For this exercise we computed the lattice parameter a and density of 8 crystals of space group P6_3/mcm that contain antimony with MACE-MPA-0, using MACE, and collected the results in the following table. The mean atomic mass in the table is not a result of the calculations, since it follows directly from the chemical formula.

```
crystal   a (Å)  mean atomic mass (u)  density (g/cm³)
Sc5FeSb3  8.661                    72             5.55
Sc5NiSb3  8.617                    72             5.63
Sc5CoSb3  8.632                    72             5.62
Sc5PtSb3  8.679                    87             6.66
Zr5SiSb3  8.674                    94             7.43
Zr5Sb3As  8.651                   100             7.74
La5Sb3    9.555                   132             6.71
Zr5Bi3Sb  8.938                   134             9.51
```

On the whole, the lattice parameter a rises along with the mean atomic mass: where the mean atomic mass is higher, the lattice parameter a is usually larger too. Not every pair follows the trend. Compare Zr5Sb3As and Sc5PtSb3: the mean atomic mass is 100 u for Zr5Sb3As and 87 u for Sc5PtSb3, while the lattice parameter a is 8.651 Å and 8.679 Å, so here the lattice parameter a is smaller for the crystal whose mean atomic mass is higher. Averaged over the 4 crystals that contain scandium, the lattice parameter a comes to 8.647 Å, compared with 8.954 Å for the rest of the table.